Table of Young's modulus and elastic constant C33 for crystals that contain lanthanum

We look at 9 crystals that contain lanthanum. The table gives their Young's modulus and elastic constant C33. The values were calculated in MACE 0.3.16 with MACE-MPA-0.

| crystal | structure | Young's modulus (GPa) | C33 (GPa) |
|---|---|---|---|
| CsLaHf2O6 | P4/mmm | 228.6 | 333.68 |
| LaTi2AuO6 | P4/mmm | 158.0 | 287.27 |
| LaScAlGaO6 | R3 | 217.7 | 270.97 |
| La2TiCoS6 | P4/mmm | 71.5 | 133.58 |
| LaFePtGe2 | I-4m2 | 118.5 | 129.60 |
| LaYBe3As4 | P-6m2 | 83.0 | 118.95 |
| LaRu2BiO6 | R3 | 105.4 | 117.89 |
| La2Al8Mo | P4/mmm | 119.1 | 117.66 |
| LaSm | R-3m | 47.5 | 66.23 |

- The Young's modulus ranges from 47.5 GPa for LaSm to 228.6 GPa for CsLaHf2O6.
- There is a trend. A higher Young's modulus tends to go with a higher elastic constant C33.
- La2Al8Mo has a higher Young's modulus than La2TiCoS6 (119.1 GPa against 71.5 GPa). Yet its elastic constant C33 is lower: 117.66 GPa against 133.58 GPa.
- On average, the Young's modulus is 177.4 GPa for the crystals that contain oxygen, of which there are 4. It is 87.9 GPa for the rest.